Crystals with the wurtzite structure: shortest interatomic distance, width of the top valence band and band gap

Using the unnamed code with PBE, the shortest interatomic distance, width of the top valence band and band gap were calculated for 6 crystals with the wurtzite structure. The table below shows what came out. The mean atomic mass is not a result of the calculations. It follows directly from the chemical formula. With PBE, calculated band gaps are usually somewhat smaller than measured ones.

\begin{tabular}{lrrrr}
\hline
crystal & shortest distance (Å) & top valence band width (eV) & band gap (eV) & mean atomic mass (u) \\
\hline
GaN & 1.967 & 2.67 & 1.71 & 42 \\
AlAs & 2.478 & 2.43 & 1.70 & 51 \\
AlN & 1.902 & 2.34 & 4.04 & 20 \\
GeSe & 2.604 & 2.10 & 0.93 & 76 \\
CdSe & 2.682 & 1.56 & 0.54 & 96 \\
AgI & 2.870 & 1.22 & 1.37 & 117 \\
\hline
\end{tabular}

Comparing any two crystals in the table, the one with the higher mean atomic mass will usually have the smaller width of the top valence band. This is a general pattern rather than a rule without exceptions. GaN does not follow this pattern. Its mean atomic mass of 42 u is higher than the 20 u of AlN, yet its width of the top valence band, 2.67 eV, is larger than that of AlN (2.34 eV). Of all the crystals in the table, GaN has the largest width of the top valence band, at 2.67 eV, and AgI has the smallest width of the top valence band, at 1.22 eV.